This table collects change in volume per atom and distance to the site's neighbours for 10 tellurium-doped crystals, each calculated with PET-OMat-S in UPET 0.3.1.

| crystal | crystal structure | defect | change in volume (%) | mean distance to neighbours (Å) |
|---|---|---|---|---|
| NaCrSe2 | R-3m | Te-doped, cell of 28 atoms | 1.81 | 2.7134 |
| CdSe | wurtzite | Te-doped, cell of 36 atoms | 1.11 | 2.8240 |
| MgZnSe2 | P4/mmm | Te-doped, cell of 32 atoms | 1.99 | 2.8420 |
| Cd3As2 | P4_2/nmc | Te-doped, cell of 40 atoms | 1.64 | 2.9193 |
| In5Sb2P3 | Imm2 | Te-doped, cell of 30 atoms | 2.80 | 2.9388 |
| InAs | rock salt | Te-doped, cell of 32 atoms | 1.60 | 3.0126 |
| Li2AgSb | Cmcm | Te-doped, cell of 32 atoms | 0.55 | 3.0640 |
| KNa3I4 | Pm-3m | Te-doped, cell of 32 atoms | -0.29 | 3.1487 |
| SrLi4Se2I2 | P4/mmm | Te-doped, cell of 36 atoms | 0.23 | 3.2696 |
| SrLiSb | Pnma | Te-doped, cell of 24 atoms | 0.30 | 3.3450 |

Te-doped In5Sb2P3 and Te-doped KNa3I4 mark the two ends of the range in change in volume per atom, with 2.80 % and -0.29 %. On the whole, change in volume per atom runs against distance to the site's neighbours: where the distance to the site's neighbours is larger, the change in volume per atom tends to be smaller.

The trend does not hold for Te-doped In5Sb2P3 and Te-doped CdSe. Although the distance to the site's neighbours of Te-doped In5Sb2P3 is larger (2.9388 Å versus 2.8240 Å), its change in volume per atom is larger (2.80 % versus 1.11 %). The mean change in volume per atom is 0.36 % among the 3 crystals that contain lithium and 1.52 % among the others.